Calculated formation energy, minimum direct gap and Young's modulus for 11 crystals of space group P2_1/c. Method PBE, program unnamed.

\begin{tabular}{lrrr}
\hline
crystal & formation energy (eV/atom) & minimum direct gap (eV) & Young's modulus (GPa) \\
\hline
YScAl2O6 & -3.07 & 3.329 & 157.98 \\
GeSnO4 & -1.57 & 0.773 & 251.91 \\
Y2Si2O7 & -3.22 & 5.043 & 162.24 \\
LaScAl2O6 & -3.06 & 3.855 & 117.00 \\
RbPH2O4 & -1.83 & 5.162 & 26.15 \\
SiGeO4 & -2.07 & 2.670 & 384.24 \\
LuScAl2O6 & -3.05 & 3.017 & 172.63 \\
ScAl2InO6 & -2.57 & 1.938 & 159.70 \\
HfGeO4 & -2.44 & 2.378 & 268.83 \\
ZrO2 & -3.42 & 3.696 & 224.15 \\
HfSe2O6 & -1.68 & 4.254 & 45.17 \\
\hline
\end{tabular}

Where the minimum direct gap is larger, the Young's modulus is mostly lower. ZrO2 and ScAl2InO6 go against the trend. Minimum direct gap: 3.696 eV and 1.938 eV. Young's modulus: 224.15 GPa and 159.70 GPa, so the Young's modulus of ZrO2 is higher. Y2Si2O7 and YScAl2O6 also go against the trend: Y2Si2O7 has the larger minimum direct gap (5.043 eV vs. 3.329 eV), but its Young's modulus is higher (162.24 GPa vs. 157.98 GPa). The highest Young's modulus belongs to SiGeO4 (384.24 GPa) and the lowest to RbPH2O4 (26.15 GPa).